**The band gap, mean nearest-neighbour distance and work function of films that contain indium**

For 20 films that contain indium, the band gap, mean nearest-neighbour distance and work function were calculated with PBE in GPAW. The values are collected in the following table.

```
crystal         crystal structure                     film  band gap (eV)  mean nearest-neighbour distance (Å)  work function (eV)
InBi(100)                  P4/nmm                    5.0 Å          0.000                               3.2233                 4.0
MgIn2(001)                      –  12 Å, Mg at the surface          0.000                               3.1000                 3.3
InN(001)                rock salt                    7.1 Å          0.000                               2.3275                 4.3
In2Bi3(11-20)                   –  12 Å, In at the surface          0.000                               3.0869                 3.8
In8CuAu(010)                 C222                   18.3 Å          0.000                               2.7922                 3.9
InTe(001)               rock salt                    9.4 Å          0.000                               3.1115                 4.5
InAu(110)                  P4/mmm                   13.4 Å          0.000                               2.9767                 4.3
In5Sb2(001)                     –  13 Å, Sb at the surface          0.000                               3.1814                 4.6
MgIn(110)                  P4/mmm                   13.9 Å          0.000                               3.1720                 3.9
In2SbP(11-20)                R-3m                    6.0 Å          0.000                               2.7502                 4.1
InSn(010)                    C2/m                    5.7 Å          0.000                               3.0286                 4.1
AlIn(101)                  P4/mmm                   10.3 Å          0.000                               2.9212                 3.9
InAu3(100)                   Pmmn                    4.8 Å          0.000                               2.9629                 4.7
Al3In(100)                 I4/mmm                   10.5 Å          0.000                               2.9670                 4.2
Li3GaIn(11-20)                R3m                    9.2 Å          0.000                               2.7332                 3.8
NaYInAg(110)                 P4mm                   10.3 Å          0.000                               3.0496                 3.2
LiInAgGe(110)                   –   9 Å, In at the surface          0.000                               2.8502                 3.7
InNi2(001)                      –   7 Å, Ni at the surface          0.000                               2.4402                 4.1
In2Bi(11-20)             P6_3/mmc                    8.3 Å          0.000                               3.1868                 3.7
InS(010)                     Pnnm                   21.4 Å          0.000                               2.5611                 4.4
```

With 3.2233 Å, the mean nearest-neighbour distance of InBi(100) is the largest in the table. That of InN(001), 2.3275 Å, is the smallest. No clear trend connects the work function with the mean nearest-neighbour distance among these crystals.